# Table of computed substitution energy and density of states near the Fermi level for point defects in crystals that contain tellurium

This table gives calculated values of the substitution energy and density of states near the Fermi level for 9 point defects in crystals that contain tellurium. The calculations used rev-vdW-DF2 and were carried out in CP2K.

```
crystal     crystal structure                      defect  substitution energy (eV)  DOS within 0.4 eV of the Fermi level (states/eV per atom)
GaGe2SbTe5               P3m1  Hg-doped, cell of 36 atoms                       0.4                                                      0.358
HfSnTe2S2                Imma  As-doped, cell of 24 atoms                       1.1                                                      0.371
TaMoTeSe3                P3m1   N-doped, cell of 24 atoms                      -0.3                                                      0.371
PtTeS                   P-3m1  Sb-doped, cell of 24 atoms                       0.1                                                      0.448
TiMoTe2Se2               P3m1  Bi-doped, cell of 24 atoms                       1.1                                                      0.456
NbWTe4                  P-6m2  Al-doped, cell of 24 atoms                       1.8                                                      0.462
AuGe2SbTe5               P3m1  Cd-doped, cell of 36 atoms                      -0.7                                                      0.480
CdSiGe2Te5               P3m1  Li-doped, cell of 36 atoms                      -0.6                                                      0.531
TiTe2               CdI2 type  Ga-doped, cell of 27 atoms                       2.3                                                      0.545
```

No evident connection between the density of states near the Fermi level and the substitution energy can be discerned in these data. Among the crystals in the table, Ga-doped TiTe2 has the highest density of states near the Fermi level, at 0.545 states/eV per atom, and Hg-doped GaGe2SbTe5 has the lowest density of states near the Fermi level, at 0.358 states/eV per atom. Energies are given for neutral defects, with the pure elements serving as the reference for atoms added or removed.